## Distance to the site's neighbours, substitution energy and change in volume per atom for a set of gallium-doped crystals

We used UPET with PET-MAD-S 1.6 to calculate the distance to the site's neighbours, substitution energy and change in volume per atom of 12 gallium-doped crystals. The table shows the values.

```json
[
  {"crystal": "Mg2ZnCdO4", "crystal structure": "Cm", "defect": "Ga-doped, cell of 32 atoms", "mean distance to neighbours (Å)": 2.05, "substitution energy (eV)": -0.915, "change in volume (%)": -1.88},
  {"crystal": "Cs2SnI6", "crystal structure": "Fm-3m", "defect": "Ga-doped, cell of 36 atoms", "mean distance to neighbours (Å)": 2.81, "substitution energy (eV)": 0.656, "change in volume (%)": -1.49},
  {"crystal": "MgZn2CdO4", "crystal structure": "Pmm2", "defect": "Ga-doped, −3% biaxial strain in the (100) plane, cell of 32 atoms", "mean distance to neighbours (Å)": 1.86, "substitution energy (eV)": -2.079, "change in volume (%)": -1.41},
  {"crystal": "SnPb2TeSe2", "crystal structure": "C2/m", "defect": "Ga-doped, cell of 30 atoms", "mean distance to neighbours (Å)": 3.08, "substitution energy (eV)": 0.190, "change in volume (%)": -0.94},
  {"crystal": "AlP", "crystal structure": "zinc blende", "defect": "Ga-doped, cell of 32 atoms", "mean distance to neighbours (Å)": 2.37, "substitution energy (eV)": 0.436, "change in volume (%)": -0.09},
  {"crystal": "Al3Co", "crystal structure": "Cu3Au type", "defect": "Ga-doped, cell of 32 atoms", "mean distance to neighbours (Å)": 2.66, "substitution energy (eV)": 0.378, "change in volume (%)": -0.01},
  {"crystal": "AlRu", "crystal structure": "P4/mmm", "defect": "Ga-doped, −2.4% biaxial strain in the (001) plane, cell of 32 atoms", "mean distance to neighbours (Å)": 2.55, "substitution energy (eV)": 0.758, "change in volume (%)": 0.07},
  {"crystal": "SiGeSn2", "crystal structure": "P3m1", "defect": "Ga-doped, cell of 32 atoms", "mean distance to neighbours (Å)": 2.57, "substitution energy (eV)": -0.265, "change in volume (%)": 0.16},
  {"crystal": "CuAuSn2", "crystal structure": "R3", "defect": "Ga-doped, cell of 24 atoms", "mean distance to neighbours (Å)": 2.80, "substitution energy (eV)": 0.479, "change in volume (%)": 0.16},
  {"crystal": "Ti5Si3", "crystal structure": "P6_3/mcm", "defect": "Ga-doped, cell of 32 atoms", "mean distance to neighbours (Å)": 2.75, "substitution energy (eV)": 0.853, "change in volume (%)": 0.53},
  {"crystal": "Ta2Si", "crystal structure": "I4/mcm", "defect": "Ga-doped, cell of 24 atoms", "mean distance to neighbours (Å)": 2.64, "substitution energy (eV)": 1.018, "change in volume (%)": 0.60},
  {"crystal": "VSiC2", "crystal structure": "P3m1", "defect": "Ga-doped, cell of 32 atoms", "mean distance to neighbours (Å)": 2.00, "substitution energy (eV)": 1.403, "change in volume (%)": 1.14}
]
```

The change in volume per atom and the substitution energy tend to rise together. For Ga-doped SiGeSn2 and Ga-doped Cs2SnI6 the order is not as expected. Ga-doped SiGeSn2 has a larger change in volume per atom (0.16 % against −1.49 %) and a lower substitution energy (−0.265 eV against 0.656 eV). The highest substitution energy in the table is that of Ga-doped VSiC2, 1.403 eV. The lowest is that of Ga-doped MgZn2CdO4, −2.079 eV.

The defects are neutral. Their energies are for atoms exchanged with the pure elements.